Calculated work function, density of states near the Fermi level and maximum atomic spin moment for films that contain aluminium

For each of 7 films that contain aluminium, the table gives the work function, density of states near the Fermi level and maximum atomic spin moment as calculated with RPBE in SIESTA. All structures were relaxed with PBEsol before these calculations.

```
crystal,film,work function (eV),DOS within 0.2 eV of the Fermi level (states/eV per atom),max. spin moment of an atom (μB)
AlFe2Rh(110),"8 Å, Rh at the surface",4.14,1.0,3.1
AlGaNi6(111),"8 Å, Al at the surface",4.46,1.0,0.3
AlFe2Co(110),"8 Å, Co at the surface",4.44,1.3,2.6
Al2Co3Ag(001),"12 Å, Ag at the surface",4.06,0.9,1.4
AlCo(001),"12 Å, Al at the surface",4.13,0.9,0.7
AlFeCo2(110),"8 Å, Al at the surface",4.44,0.6,2.7
AlFe(110),"8 Å, Al at the surface",4.29,0.9,2.1
```

- The maximum atomic spin moment of AlFe2Rh(110) is the largest in the table, at 3.1 μB, and that of AlGaNi6(111) the smallest, at 0.3 μB.
- In this table the work function and the maximum atomic spin moment show no clear relation.
- The work function is almost equal for AlFe2Rh(110) and AlCo(001), at 4.14 eV and 4.13 eV, yet their maximum atomic spin moment differs clearly, 3.1 μB against 0.7 μB.